### Calculated density and mean nearest-neighbour distance of crystals of space group F-43m

For 11 crystals of space group F-43m, the table lists density and mean nearest-neighbour distance as calculated at the PET-OMat-S level in UPET 0.3.1. Unlike the other columns, the mean atomic mass is fixed by the formula.

```
crystal    density (g/cm³)  mean atomic mass (u)  mean nearest-neighbour distance (Å)
LaGdPd4               10.1                 120.3                                 2.91
LaCeOs4               15.2                 173.3                                 2.88
LaSmCrGa6              7.1                  84.4                                 2.66
ZrHfFe4                9.6                  82.2                                 2.61
ZrCu5                  8.4                  68.2                                 2.56
Nb4GaSe8               6.0                  82.5                                 2.52
MnFeCoGe               8.7                  60.6                                 2.47
CoNi2Cu                9.0                  60.0                                 2.43
CdFe5O8                5.2                  37.1                                 2.07
MgZnGa4O8              5.4                  35.5                                 2.00
CaSO4                  1.5                  22.7                                 1.60
```

- On the whole, the density rises with the mean nearest-neighbour distance, though not for every pair.
- The tendency does not hold for LaSmCrGa6 and CoNi2Cu. Although LaSmCrGa6 has the larger mean nearest-neighbour distance, 2.66 Å compared with 2.43 Å, its density of 7.1 g/cm³ is lower than the 9.0 g/cm³ of CoNi2Cu.
- Taking only the 3 crystals that contain oxygen, the mean density is 4.0 g/cm³, compared with 9.3 g/cm³ for all other entries.